### A comparison of crystals that contain strontium by Young's modulus and basal-plane lattice thermal conductivity at 300 K

This table contains 6 crystals that contain strontium together with their Young's modulus and basal-plane lattice thermal conductivity at 300 K. None of the values were taken from elsewhere, since I calculated all of them with PBEsol in VASP 6.6.1.

| crystal | Young's modulus (GPa) | basal-plane lattice thermal conductivity at 300 K (W/(m K)) |
|---|---|---|
| SrHgO2 (R-3m) | 39.95 | 9.31 |
| SrCN2 (R-3m) | 41.69 | 9.07 |
| Sr2IN (R-3m) | 69.93 | 3.16 |
| SrBi2O6 (P-31m) | 93.56 | 6.00 |
| SrSnB2O6 (R-3) | 130.82 | 8.18 |
| SrAs2O6 (P-31m) | 158.13 | 14.74 |

At the top of the range for Young's modulus is SrAs2O6 with 158.13 GPa, and at the bottom is SrHgO2 with 39.95 GPa. Comparing the Young's modulus with the basal-plane lattice thermal conductivity at 300 K, I did not see a consistent pattern in these crystals.